The table below lists the elastic constant C44 and transverse speed of sound of 10 crystals that contain titanium, as calculated with PBEsol in the unnamed code. The mean atomic mass is included for reference. It is obtained from the formula and does not depend on the calculations.

```
crystal      structure  mean atomic mass (u)  C44 (GPa)  transverse speed of sound (km/s)
ZrTiVN3           P3m1                  38.7        215                               5.2
TiNi6Si4         P-6m2                  46.6        100                               3.5
ZrTiSn2O6          R3m                  47.3         30                               2.7
TiAlCo2         P4/mmm                  48.2        114                               3.8
TiMo3N4          P-3m1                  49.0        232                               5.2
Sr2HfTiO6       P4/mmm                  49.8         94                               4.1
ZrTi2TaN4         P4mm                  53.0        126                               4.4
TiTa2VC4        P4/mmm                  63.6        191                               4.7
Ti3Au       Cu3Au type                  85.1         29                               1.8
Ti2GaPt2Sb       I-42d                 112.9         73                               2.4
```

For the 3 entries that contain nitrogen, the mean transverse speed of sound amounts to 4.9 km/s, as against 3.3 km/s for the remainder. On the whole, elastic constant C44 and transverse speed of sound move in the same direction across the table, although individual crystals depart from this. One departure from the trend concerns TiNi6Si4 and Sr2HfTiO6. With an elastic constant C44 of 100 GPa, TiNi6Si4 lies above Sr2HfTiO6 at 94 GPa, but its transverse speed of sound, 3.5 km/s, is lower than that of Sr2HfTiO6, 4.1 km/s.